### Ionisation energy and surface energy of films that contain oxygen

The ionisation energy and surface energy given here for 8 films that contain oxygen were obtained by calculation, with HSE06 as the method and the unnamed code as the code.

```
crystal,crystal structure,film,ionisation energy (eV),surface energy (J/m²)
CuWO4(001),P2/c,10.0 Å,8.71,0.9
NbGaO4(001),P2/c,4.9 Å,8.12,1.1
ZnGeO3(10-11),R-3,4.1 Å,7.40,0.8
Li2O(311),antifluorite,5.5 Å,4.53,1.5
Ba4P2O(110),Cmce,13.0 Å,2.64,0.6
TaGaO4(001),P2/c,5.0 Å,8.11,1.3
LaBiO4(001),C2/c,8.3 Å,6.75,1.0
Sr2TiO4(100),I4/mmm,7.7 Å,4.79,1.0
```

No clear connection between the ionisation energy and the surface energy can be seen in these results. Looking at the ionisation energy column, CuWO4(001) stands at the top with 8.71 eV, whereas Ba4P2O(110), at 2.64 eV, has the lowest ionisation energy of the table.